The volume per atom and density of crystals of space group Cmcm that contain gallium

This table gives the volume per atom and density of 12 crystals of space group Cmcm that contain gallium. The figures were calculated, using r2SCAN within VASP. The column of mean atomic masses needs no calculation, since it comes straight from the formula.

| crystal | volume per atom (Å³) | mean atomic mass (u) | density (g/cm³) |
|---|---|---|---|
| LaGa2Co | 19.563 | 84.32 | 7.2 |
| GaIn3Te4 | 32.824 | 115.57 | 5.8 |
| GaRe3 | 14.816 | 157.09 | 17.6 |
| NaGaF4 | 12.953 | 28.12 | 3.6 |
| SrGa3Pd | 20.140 | 80.64 | 6.6 |
| Na9Ga4 | 25.617 | 37.37 | 2.4 |
| Al2Ga | 16.227 | 41.23 | 4.2 |
| Ga | 18.072 | 69.72 | 6.4 |
| VGaO4 | 11.525 | 30.78 | 4.4 |
| Ga2O3 | 9.271 | 37.49 | 6.7 |
| GaMo | 15.047 | 82.84 | 9.1 |
| VGa | 13.945 | 60.33 | 7.2 |

There is a tendency, rather than a strict rule, for a higher density to accompany a higher mean atomic mass. The trend does not hold for VGa and GaIn3Te4. Although the density of VGa is higher (7.2 g/cm³ against 5.8 g/cm³), its mean atomic mass of 60.33 u is lower than the 115.57 u of GaIn3Te4.

The larger volume per atom of GaIn3Te4 accounts for its lower density compared with VGa, despite its heavier atoms. Density equals mean atomic mass over volume per atom, and the volumes are 32.824 Å³ and 13.945 Å³ respectively. Of the crystals listed, GaRe3 has the highest density (17.6 g/cm³) and Na9Ga4 the lowest (2.4 g/cm³).